**Volume per atom, lattice parameter b, density and band gap of crystals of space group Pm that contain germanium**

I calculated the volume per atom, lattice parameter b, density and band gap of 6 crystals of space group Pm that contain germanium with rVV10, running VASP 6.6.1, and set out the values in the table below.

| crystal | volume per atom (Å³) | b (Å) | density (g/cm³) | band gap (eV) |
|---|---|---|---|---|
| Ni3PtSi3Ge | 13.8 | 3.47 | 7.93 | 0.0 |
| Ge4TeSeSO | 24.0 | 3.77 | 4.71 | 0.4 |
| MgGeSn2O4 | 17.5 | 3.98 | 4.72 | 1.0 |
| Ge4Te2SeS | 27.1 | 4.07 | 5.02 | 0.7 |
| GePb3Se4 | 31.0 | 4.15 | 6.77 | 0.3 |
| Ge4Te3S | 28.1 | 4.18 | 5.22 | 0.4 |

By and large, band gap and density run against each other in this table. Consider Ge4Te2SeS and Ge4TeSeSO. The band gap is 0.7 eV for Ge4Te2SeS and 0.4 eV for Ge4TeSeSO, so Ge4Te2SeS has the larger band gap. Its density, however, is higher: 5.02 g/cm³, as against 4.71 g/cm³. No crystal in the table exceeds MgGeSn2O4 in band gap (1.0 eV), and none falls below Ni3PtSi3Ge (0.0 eV).